Calculated mean nearest-neighbour distance, linear thermal expansion coefficient at 300 K and Poisson's ratio of crystals of three elements

Listed below are 10 crystals of three elements with their mean nearest-neighbour distance, linear thermal expansion coefficient at 300 K and Poisson's ratio. All values were computed with PBEsol using VASP.

```json
[
  {"crystal": "AlIn2As3 (Imm2)", "mean nearest-neighbour distance (Å)": 2.5163, "linear thermal expansion at 300 K (×10⁻⁶/K)": 5, "Poisson's ratio": 0.285},
  {"crystal": "HfWSi (Pnma)", "mean nearest-neighbour distance (Å)": 2.5696, "linear thermal expansion at 300 K (×10⁻⁶/K)": 6, "Poisson's ratio": 0.271},
  {"crystal": "Zn3CdSe4 (Cm)", "mean nearest-neighbour distance (Å)": 2.4662, "linear thermal expansion at 300 K (×10⁻⁶/K)": 6, "Poisson's ratio": 0.329},
  {"crystal": "Nb2SiAs (P6_3/mmc)", "mean nearest-neighbour distance (Å)": 2.5346, "linear thermal expansion at 300 K (×10⁻⁶/K)": 7, "Poisson's ratio": 0.280},
  {"crystal": "LaNbO4 (C2/c)", "mean nearest-neighbour distance (Å)": 1.9737, "linear thermal expansion at 300 K (×10⁻⁶/K)": 11, "Poisson's ratio": 0.314},
  {"crystal": "AlNiCu2 (P2/m)", "mean nearest-neighbour distance (Å)": 2.4802, "linear thermal expansion at 300 K (×10⁻⁶/K)": 13, "Poisson's ratio": 0.365},
  {"crystal": "KSnSb (P6_3mc)", "mean nearest-neighbour distance (Å)": 3.1073, "linear thermal expansion at 300 K (×10⁻⁶/K)": 19, "Poisson's ratio": 0.257},
  {"crystal": "KSnBi (P6_3mc)", "mean nearest-neighbour distance (Å)": 3.1856, "linear thermal expansion at 300 K (×10⁻⁶/K)": 20, "Poisson's ratio": 0.258},
  {"crystal": "LiInSe2 (R-3m)", "mean nearest-neighbour distance (Å)": 2.7579, "linear thermal expansion at 300 K (×10⁻⁶/K)": 23, "Poisson's ratio": 0.225},
  {"crystal": "NaLiSe (P4/nmm)", "mean nearest-neighbour distance (Å)": 2.7231, "linear thermal expansion at 300 K (×10⁻⁶/K)": 29, "Poisson's ratio": 0.236}
]
```

AlNiCu2 shows the highest Poisson's ratio of the set, 0.365, and LiInSe2 the lowest, 0.225. The mean nearest-neighbour distance and the Poisson's ratio broadly move in opposite directions across the table. AlNiCu2 and LaNbO4 depart from this. AlNiCu2 has the larger mean nearest-neighbour distance (2.4802 Å against 1.9737 Å), yet its Poisson's ratio is higher (0.365 against 0.314). KSnBi and LiInSe2 form a further exception. Although KSnBi has a larger mean nearest-neighbour distance (3.1856 Å, compared with 2.7579 Å for LiInSe2), its Poisson's ratio is higher: 0.258, compared with 0.225. AlIn2As3 and AlNiCu2 are close in mean nearest-neighbour distance, at 2.5163 Å and 2.4802 Å, yet well apart in Poisson's ratio, at 0.285 and 0.365.